Calculated density and volume per atom of crystals of three elements

Using VASP at the PBE level, we obtained the density and volume per atom of 8 crystals of three elements, as listed below.

| crystal | density (g/cm³) | volume per atom (Å³) |
|---|---|---|
| Be3TeF4 (P1) | 2.72 | 17.58 |
| SmZn3I2 (Pmm2) | 5.38 | 30.91 |
| YAl2N3 (P4/mmm) | 4.17 | 12.26 |
| HoAuCl4 (F-43m) | 6.31 | 22.10 |
| Li3TiO3 (Pm-3m) | 2.90 | 9.53 |
| AlB2N3 (I-4m2) | 3.39 | 7.39 |
| CrSiB3 (P-6m2) | 3.55 | 10.53 |
| Zn3SnO (Pmma) | 5.99 | 18.35 |

Crystals with a larger volume per atom tend to have a higher density as well. For Be3TeF4 and AlB2N3, the trend does not hold: the volume per atom is 17.58 Å³ for Be3TeF4 and 7.39 Å³ for AlB2N3, whereas the density is 2.72 g/cm³ and 3.39 g/cm³, respectively, so the density of Be3TeF4 is lower. The density follows from the mean atomic mass and the volume per atom as their quotient. For masses in u and volumes in Å³, the conversion factor to g/cm³ is 1.6605. As is usual for PBE, the volumes slightly exceed measured values, which makes the densities slightly too low.